## Calculated density and mean nearest-neighbour distance of crystals of space group P4/mmm

We calculated the density and mean nearest-neighbour distance for 12 crystals of space group P4/mmm with PBE+D3 in GPAW 26.7.0. The results are given in the table. Unlike the other columns, the mean atomic mass was not calculated but taken from the chemical formula.

| crystal | density (g/cm³) | mean nearest-neighbour distance (Å) | mean atomic mass (u) |
|---|---|---|---|
| MgAlHC | 2.718 | 2.13 | 16.1 |
| Mg3ZnS4 | 3.218 | 2.56 | 33.3 |
| LiAlO2 | 3.586 | 1.87 | 16.5 |
| CsKBr2 | 3.635 | 3.66 | 83.0 |
| Mg3ZnO4 | 4.412 | 2.11 | 25.3 |
| BaSrF4 | 4.572 | 2.58 | 50.2 |
| Mg3ZnSe4 | 4.727 | 2.69 | 56.8 |
| LiGaO2 | 5.253 | 1.95 | 27.2 |
| Li2AlPb | 5.625 | 2.88 | 62.0 |
| Li2GaPb | 6.513 | 2.89 | 72.7 |
| Li2SnPb | 6.803 | 3.00 | 84.9 |
| Li2InPb | 6.910 | 2.97 | 84.0 |

As a rule, though not without exceptions, the crystals with the larger mean nearest-neighbour distance were also those with the higher mean atomic mass. One exception was MgAlHC. Its mean nearest-neighbour distance of 2.13 Å was larger than the 1.95 Å of LiGaO2, but its mean atomic mass of 16.1 u was lower than the 27.2 u of LiGaO2. At one end of the range stood CsKBr2, with a mean nearest-neighbour distance of 3.66 Å, the largest mean nearest-neighbour distance in the table. At the other end stood LiAlO2, with 1.87 Å.